Crystals of two elements: shortest interatomic distance and density

The shortest interatomic distance and density of 9 crystals of two elements were calculated with PBE in the unnamed plane-wave code and are listed below.

\begin{tabular}{lrr}
\hline
crystal & shortest distance (Å) & density (g/cm³) \\
\hline
WO3 (P4/nmm) & 1.752 & 6.7 \\
BP (zinc blende) & 1.969 & 3.0 \\
GaN (P6\_422) & 2.010 & 6.5 \\
SiS2 (I-42d) & 2.154 & 2.2 \\
FeS2 (Pa-3) & 2.197 & 5.0 \\
ZrSi2 (Cmcm) & 2.420 & 4.9 \\
VSi2 (P6\_422) & 2.482 & 4.6 \\
BaF2 (fluorite) & 2.705 & 4.8 \\
SnTe (rock salt) & 3.205 & 6.2 \\
\hline
\end{tabular}

There is no clear relation between the density and the shortest interatomic distance of these crystals. Of the crystals, 3 contain silicon. Their mean density is 3.9 g/cm³, against 5.4 g/cm³ for the others.

With PBE, volumes tend to come out slightly large, which makes the densities slightly too low.